Calculated values (PBE, the unnamed code) of the density of states near the Fermi level and change in volume per atom are listed for 12 point defects in crystals that contain titanium.

\begin{tabular}{lrrrr}
\hline
crystal & crystal structure & defect & DOS within 0.4 eV of the Fermi level (states/eV per atom) & change in volume (\%) \\
\hline
Ba3Ti2TaO9 & P-3m1 & As-doped, cell of 30 atoms & 0.17 & 6.07 \\
TiRuO4 & Cmmm & 25\% N & 0.26 & 5.27 \\
TiTaSi4 & F222 & Nb-doped, cell of 36 atoms & 0.30 & 0.34 \\
HfTi4N5 & R-3m & Zr-doped, cell of 40 atoms & 0.41 & 0.11 \\
TiTaAl4 & Amm2 & W-doped, cell of 36 atoms & 0.46 & -0.55 \\
TiPt3Si4 & Pm & Zn-doped, cell of 32 atoms & 0.50 & 0.47 \\
Ti3WCN & Imm2 & 12.5\% Mo & 0.52 & 0.01 \\
TiTaAl8 & P2/m & Pb-doped, cell of 40 atoms & 0.53 & 1.95 \\
TiSi & Cmmm & 25\% Ge & 0.64 & 2.88 \\
TiAl2CoPt2 & Amm2 & W-doped, cell of 36 atoms & 0.70 & 0.13 \\
TiMoSi & Ima2 & 12.5\% Ta & 0.76 & 0.73 \\
TiNi & P2\_1/m & 25\% Ag, −1.5\% biaxial strain in the (010) plane & 1.12 & 5.72 \\
\hline
\end{tabular}

The density of states near the Fermi level does not follow the change in volume per atom in any clear way.